# Point defects in crystals that contain silicon, calculated change in volume per atom and distance to the site's neighbours

Below are change in volume per atom and distance to the site's neighbours of 9 point defects in crystals that contain silicon. We calculated them with GPAW 26.7.0 at the revPBE level.

```
crystal  crystal structure                      defect  change in volume (%)  mean distance to neighbours (Å)
TiSiGe                  P2                      25% Sc                 3.771                            2.965
NiSi2             fluorite  As-doped, cell of 24 atoms                 1.847                            2.440
Si                 diamond  In-doped, cell of 32 atoms                 1.834                            2.561
V3Si                 Pm-3n                      25% As                 0.550                            2.679
PtSi                  Pnma                      25% Al                 0.523                            2.656
Si2GeC                P3m1                    6.25% Ga                 0.516                            2.190
Si3Ge                   P3  As-doped, cell of 36 atoms                 0.052                            2.492
Si5Ge3                P3m1   P-doped, cell of 32 atoms                −0.718                            2.408
Si3SnC4              P-43m  Al-doped, cell of 32 atoms                −1.768                            2.007
```

TiSiGe with 25% Sc has the largest distance to the site's neighbours here (2.965 Å). Al-doped Si3SnC4 has the smallest (2.007 Å). On the whole, the distance to the site's neighbours is larger in crystals whose change in volume per atom is larger. An example against the trend: As-doped NiSi2 has a change in volume per atom of 1.847 %, PtSi with 25% Al one of 0.523 %. The distance to the site's neighbours of As-doped NiSi2 is 2.440 Å, which is smaller than 2.656 Å for PtSi with 25% Al.